**Density of states near the Fermi level and Fermi velocity of crystals of two elements**

Calculations with LDA (VWN) in FLEUR gave the density of states near the Fermi level and Fermi velocity of 14 crystals of two elements shown in the table. Input structures: relaxed with PBEsol. The column for mean atomic mass is computed from the formula alone.

| crystal | mean atomic mass (u) | DOS within 0.2 eV of the Fermi level (states/eV per atom) | mean Fermi velocity (×10⁵ m/s) |
|---|---|---|---|
| ZnAg (Fd-3m) | 87 | 0.245 | 14.205 |
| LuB2 (P6/mmm) | 66 | 0.291 | 6.824 |
| TaB2 (P6/mmm) | 68 | 0.319 | 8.983 |
| LiPd (WC type) | 57 | 0.322 | 7.508 |
| Al2Ni (P-3m1) | 38 | 0.384 | 6.362 |
| HfAu2 (I4/mmm) | 191 | 0.486 | 3.033 |
| NbRh3 (Cu3Au type) | 100 | 0.553 | 5.321 |
| YAu (CsCl type) | 143 | 0.616 | 6.050 |
| NbRe3 (P4/mmm) | 163 | 0.902 | 5.373 |
| TiAl (P4/mmm) | 37 | 0.918 | 3.636 |
| FeNi2 (CdI2 type) | 58 | 0.999 | 3.200 |
| PtIr (P-3m1) | 194 | 1.287 | 4.067 |
| TiCu (CsCl type) | 56 | 1.298 | 2.411 |
| PtRh (R-3m) | 149 | 1.677 | 4.368 |

Fermi velocity: maximum 14.205 ×10⁵ m/s for ZnAg, minimum 2.411 ×10⁵ m/s for TiCu. In most cases, the higher the density of states near the Fermi level, the lower the Fermi velocity. PtRh departs from the tendency relative to HfAu2: density of states near the Fermi level 1.677 states/eV per atom against 0.486 states/eV per atom, Fermi velocity 4.368 ×10⁵ m/s against 3.033 ×10⁵ m/s. Its Fermi velocity is thus higher although its density of states near the Fermi level is higher.